# Table of effective electron mass, effective hole mass, extinction coefficient at 589 nm and median optical transition energy for crystals of space group C2

Listed below are 7 crystals of space group C2 with their effective electron mass, effective hole mass, extinction coefficient at 589 nm and median optical transition energy. The values were calculated in VASP 6.6.1 at the PBEsol level.

```json
[
  {"crystal": "Sc2In2P3F3", "electron mass (mₑ)": 0.214, "hole mass (mₑ)": 1.3, "extinction coefficient at 589 nm": 1.3, "median optical transition energy (eV)": 2.9},
  {"crystal": "NaAl2Ag3B2S8", "electron mass (mₑ)": 0.242, "hole mass (mₑ)": 1.2, "extinction coefficient at 589 nm": 0.0, "median optical transition energy (eV)": 5.8},
  {"crystal": "Mg3BeGe4P8", "electron mass (mₑ)": 0.289, "hole mass (mₑ)": 0.3, "extinction coefficient at 589 nm": 0.5, "median optical transition energy (eV)": 4.1},
  {"crystal": "Na3Al2AgB2S8", "electron mass (mₑ)": 0.294, "hole mass (mₑ)": 1.1, "extinction coefficient at 589 nm": 0.0, "median optical transition energy (eV)": 6.2},
  {"crystal": "CaAgAuSiS4", "electron mass (mₑ)": 0.300, "hole mass (mₑ)": 0.4, "extinction coefficient at 589 nm": 0.1, "median optical transition energy (eV)": 5.1},
  {"crystal": "Zr2Zn2Cu3AgSe8", "electron mass (mₑ)": 0.608, "hole mass (mₑ)": 0.8, "extinction coefficient at 589 nm": 1.4, "median optical transition energy (eV)": 3.2},
  {"crystal": "Zr2Zn2CuAg3Se8", "electron mass (mₑ)": 0.675, "hole mass (mₑ)": 0.9, "extinction coefficient at 589 nm": 1.1, "median optical transition energy (eV)": 3.5}
]
```

In most cases, a higher extinction coefficient at 589 nm went with a lower median optical transition energy. One counterexample was Zr2Zn2Cu3AgSe8, whose extinction coefficient at 589 nm of 1.4 was higher than that of Sc2In2P3F3, at 1.3. Its median optical transition energy, 3.2 eV, was nevertheless higher than the 2.9 eV found for Sc2In2P3F3. The calculated median optical transition energy was highest for Na3Al2AgB2S8 (6.2 eV) and lowest for Sc2In2P3F3 (2.9 eV). Of the crystals in the table, 3 contain sulfur. Their median optical transition energy averaged 5.7 eV, whereas the others averaged 3.4 eV.